## Computed values of volumes per atom for crystals that contain zinc

This table holds calculated volumes per atom for 18 crystals that contain zinc. I ran the calculations in VASP at the PBE level. The column with the mean atomic mass is taken from the formula, not from the calculations.

| crystal | mean atomic mass (u) | volume per atom (Å³) |
|---|---|---|
| Mg5ZnO6 (C2/m) | 23.6 | 9.7 |
| MgHf2ZnO6 (Pmc2_1) | 54.3 | 11.5 |
| CaZn5B2N6 (I4/mmm) | 33.8 | 11.5 |
| MgZn3Si2Sn2N8 (C2) | 39.1 | 12.2 |
| Zn2CuGeO4 (R3m) | 41.4 | 12.7 |
| Zn2GeSnN4 (Pc) | 47.3 | 12.8 |
| LaYZnO4 (I4mm) | 51.0 | 13.4 |
| La2ZnSnO6 (R-3) | 55.8 | 13.5 |
| Mn6Zn5Rh2 (I-42m) | 66.3 | 14.2 |
| V6Zn8Al8Pd7 (Fm-3m) | 61.7 | 15.3 |
| Li3MnZn2Ge2 (P-3m1) | 44.0 | 16.1 |
| Zn2Ag3 (R-3m) | 90.9 | 16.8 |
| Hf2ZnPt (P4mm) | 154.4 | 18.3 |
| Zn2AuGe2 (Ccc2) | 94.6 | 18.7 |
| Zn2Be2TeSe3 (Pmm2) | 64.2 | 21.7 |
| MnZnSe2 (P3m1) | 69.6 | 24.8 |
| ZnSnTeSe (R3m) | 97.7 | 28.9 |
| Y3ZnTlAs2P2 (Cmm2) | 83.1 | 31.5 |

I find that a higher mean atomic mass usually goes with a larger volume per atom here. I note Hf2ZnPt and Y3ZnTlAs2P2 as one departure from the rule. The mean atomic mass of Hf2ZnPt (154.4 u) is higher than that of Y3ZnTlAs2P2 (83.1 u), and still its volume per atom, 18.3 Å³, is smaller than 31.5 Å³. The volume per atom ranges from 9.7 Å³ for Mg5ZnO6 to 31.5 Å³ for Y3ZnTlAs2P2.